The following table gives calculated values for 9 crystals of space group R-3m: the longitudinal speed of sound and transverse speed of sound, obtained with MACE-MPA-0 in MACE.

```
crystal,longitudinal speed of sound (km/s),transverse speed of sound (km/s)
Hf5Si4N,4.58,2.214
TiNbAl3Co3,6.07,3.215
Ca3Li3CdPb,3.19,1.674
ScAl3Cu2O8,7.62,3.972
Hf5CO4,5.20,2.533
Hf5Al2C3,5.45,3.232
NaSbS2,4.42,2.523
Zn2PdPtO4,4.58,2.241
Ce2AsP,4.47,2.698
```

The highest transverse speed of sound belongs to ScAl3Cu2O8, at 3.972 km/s. The lowest transverse speed of sound belongs to Ca3Li3CdPb, at 1.674 km/s. There is a general trend in the table. When the transverse speed of sound is higher, the longitudinal speed of sound is in most cases higher as well. The trend does not hold for NaSbS2 and Hf5Si4N. Although NaSbS2 has the higher transverse speed of sound, 2.523 km/s compared with 2.214 km/s, its longitudinal speed of sound of 4.42 km/s is lower than that of Hf5Si4N, 4.58 km/s. Among the crystals, 3 contain aluminium. Their mean transverse speed of sound is 3.473 km/s, while the other crystals have a mean of 2.314 km/s.